We report density of states near the Fermi level and lattice parameter c of 7 crystals of space group Pmn2_1 that contain antimony, all computed with PBE using VASP.

| crystal | DOS within 0.2 eV of the Fermi level (states/eV per atom) | c (Å) |
|---|---|---|
| AlCu2Sb | 0.3 | 5.050 |
| AlCo2Sb | 0.8 | 5.201 |
| AlCoAgSb | 0.6 | 5.205 |
| AlNi2Sb | 0.4 | 5.441 |
| CoAgSnSb | 0.6 | 5.545 |
| CoSbS | 0.2 | 5.837 |
| LaAlNiSb | 0.7 | 6.862 |

Extremes of density of states near the Fermi level: AlCo2Sb at 0.8 states/eV per atom and CoSbS at 0.2 states/eV per atom. The density of states near the Fermi level appears unrelated to the lattice parameter c within this set.